**Table of net spin moments per atom for crystals that contain platinum**

For 8 crystals that contain platinum, the table gives the net spin moments per atom as calculated with TPSS in VASP. Before these calculations, the structures had been relaxed with another method, r2SCAN. The mean atomic mass follows from the chemical formula alone and did not need any calculation.

```
crystal       structure  net moment per atom (μB)  mean atomic mass (u)
Mn3PtAs           P-4m2                      0.00                  87.0
Al6Co3PtRu2      P4/mmm                      0.05                  61.3
Al7CoNi4Pt2          Pm                      0.05                  62.3
CoNi2Pt3Si3       I-4m2                      0.07                  94.0
Al7Co5Pt2          P2/m                      0.19                  62.4
Al7Co3Ni2Pt2       P2/m                      0.20                  62.4
Al7Co4NiPt2          Pm                      0.22                  62.4
Co4PtGe           P-6m2                      1.00                  83.9
```

The net spin moment per atom ranges from 0.00 μB for Mn3PtAs to 1.00 μB for Co4PtGe. The mean atomic mass and the net spin moment per atom show no clear relation in this table.

These results say nothing about whether every crystal listed can actually be made. Some are known only on paper.